### Effective hole mass and effective electron mass of crystals that contain sulfur from calculation

We calculated the effective hole mass and effective electron mass of 8 crystals that contain sulfur with WC as implemented in GPAW 26.7.0, and the table that follows reports the values obtained. The structures used here were not relaxed in the present calculations but had previously been relaxed with r2SCAN. The mean atomic mass is included for comparison. It follows from the formula and is not an outcome of the calculations.

| crystal | mean atomic mass (u) | hole mass (mₑ) | electron mass (mₑ) |
|---|---|---|---|
| Zn2HgS3 (P3m1) | 71 | 0.28 | 0.09 |
| Zn2BeSeS2 (P3m1) | 47 | 0.35 | 0.18 |
| AlGaAg2S4 (I-42m) | 55 | 0.42 | 0.17 |
| Ga2CdS4 (I-4) | 54 | 0.50 | 0.21 |
| CuBSeS (P-4) | 46 | 0.54 | 0.48 |
| LuScB2S6 (R-3) | 43 | 0.58 | 1.02 |
| GaAg2BiS4 (I-42m) | 78 | 0.62 | 0.62 |
| Cu2GePbS4 (I-4) | 67 | 0.79 | 0.45 |

Crystals with a larger effective hole mass tend to have a larger effective electron mass as well, although the trend is not strict. Not all crystals follow the trend, as Cu2GePbS4 and LuScB2S6 show. The effective hole mass is larger for Cu2GePbS4 (0.79 mₑ versus 0.58 mₑ), but the effective electron mass of Cu2GePbS4, 0.45 mₑ, is smaller than that of LuScB2S6, 1.02 mₑ. Within the table, LuScB2S6 has the largest effective electron mass, at 1.02 mₑ, while Zn2HgS3 has the smallest, at 0.09 mₑ.